Calculated defect formation energy and maximum shift of a host atom for hydrogen interstitials

Listed below are 8 hydrogen interstitials together with their defect formation energy and maximum shift of a host atom, each obtained from a SevenNet-l3i5+D3(BJ) calculation in SevenNet 0.13.0.

| crystal | crystal structure | defect | defect formation energy (eV) | max. shift of a host atom (Å) |
|---|---|---|---|---|
| Se | P3_121 | H interstitial, −1% biaxial strain in the (0001) plane, cell of 28 atoms | 0.537 | 0.448 |
| BN | wurtzite | H interstitial, +2.4% biaxial strain in the (0001) plane, cell of 49 atoms | 1.472 | 0.434 |
| InAs | wurtzite | H interstitial, cell of 37 atoms | 1.093 | 0.424 |
| Te | P3_121 | H interstitial, cell of 28 atoms | 0.623 | 0.411 |
| Ge3Sn | P3m1 | H interstitial, cell of 33 atoms | 0.742 | 0.405 |
| SrC2 | I4/mmm | H interstitial, cell of 25 atoms | -0.244 | 0.316 |
| TiO2 | Pbcn | H interstitial, cell of 25 atoms | 0.369 | 0.227 |
| TiSnS4 | P-3m1 | H interstitial, −1.2% biaxial strain in the (0001) plane, cell of 25 atoms | 0.162 | 0.123 |

At 0.448 Å, the maximum shift of a host atom of the H interstitial in Se exceeds that of every other entry, and at 0.123 Å, the maximum shift of a host atom of the H interstitial in TiSnS4 is below all the rest. On balance, a higher defect formation energy goes with a larger maximum shift of a host atom in this set. An exception is the H interstitial in InAs compared with the H interstitial in Se: although the defect formation energy of the H interstitial in InAs is higher (1.093 eV against 0.537 eV), its maximum shift of a host atom is smaller (0.424 Å against 0.448 Å). Defect energies are given for neutral defects, with atoms exchanged with the pure elements.